**Elastic constant C13, minimum optical phonon frequency and elastic constant C11 of crystals of three elements**

The values in this table were calculated, not taken from elsewhere: elastic constant C13, minimum optical phonon frequency and elastic constant C11 for 14 crystals of three elements, from PET-OMAD-S runs in UPET 0.3.1.

\begin{tabular}{lrrrr}
\hline
crystal & structure & C13 (GPa) & min. optical phonon at Γ (cm⁻¹) & C11 (GPa) \\
\hline
SrWO4 & I4\_1/a & 43 & 64.9 & 117 \\
CaSn2Sb2 & P-3m1 & 26 & 49.9 & 48 \\
Zn6HgTe7 & R3m & 29 & 17.5 & 78 \\
Co2NiSi3 & P4/mmm & 213 & 103.1 & 219 \\
Li6GaCu & P-6m2 & 10 & 69.7 & 35 \\
Be2PtRu & P4/mmm & 144 & 110.8 & 339 \\
Pb3TeSe2 & P-3m1 & 36 & 41.9 & 75 \\
ScNbC2 & R-3m & 119 & 203.5 & 423 \\
V6BiN2 & P312 & 147 & -95.3 & 146 \\
YSc3P4 & R-3m & 61 & 111.5 & 169 \\
VWC & I-4m2 & 175 & 114.4 & 533 \\
In3As2N & I-4m2 & 58 & 42.3 & 123 \\
MgTiSe3 & R-3 & 46 & 68.5 & 96 \\
NbMoSi & P-62m & 140 & 109.9 & 348 \\
\hline
\end{tabular}

Of all the crystals in the table, ScNbC2 came out with the highest minimum optical phonon frequency, 203.5 cm⁻¹, while V6BiN2 came out with the lowest minimum optical phonon frequency, -95.3 cm⁻¹. There was a general tendency for a higher elastic constant C11 to go with a higher minimum optical phonon frequency. One exception was V6BiN2: its elastic constant C11 was higher than that of Li6GaCu (146 GPa against 35 GPa), yet its minimum optical phonon frequency was lower (-95.3 cm⁻¹ against 69.7 cm⁻¹).

In the phonon table, a negative frequency stood for an imaginary one, which meant the structure was not stable in this form.